Using VASP with r2SCAN+rVV10, we obtained the net spin moments per atom of 7 crystals that contain calcium, listed below. We used structures previously relaxed at the PBE level. Mean atomic masses are taken from the chemical formulas rather than from the calculations.

| crystal | net moment per atom (μB) | mean atomic mass (u) |
|---|---|---|
| CaNi3C (Pm-3m) | 0.4 | 46 |
| Ca2Mn2N (P4/mmm) | 0.0 | 41 |
| CaTiBePb2 (P4/nmm) | 0.4 | 102 |
| CaRuO3 (I4/mcm) | 0.4 | 38 |
| CaCoO2 (P4/mmm) | 0.6 | 33 |
| Ca2FeSbO6 (P2_1/m) | 0.5 | 35 |
| CaMnO2 (R-3m) | 1.2 | 32 |

In this set, the net spin moment per atom spans 0.0 μB (Ca2Mn2N) to 1.2 μB (CaMnO2). As a general tendency, the net spin moment per atom is smaller in crystals whose mean atomic mass is higher. The trend does not hold for CaTiBePb2 and Ca2Mn2N. Although CaTiBePb2 has the higher mean atomic mass (102 u versus 41 u), its net spin moment per atom of 0.4 μB is larger than the 0.0 μB of Ca2Mn2N. For the 4 crystals that contain oxygen, the net spin moment per atom averages 0.7 μB. The other crystals average 0.3 μB.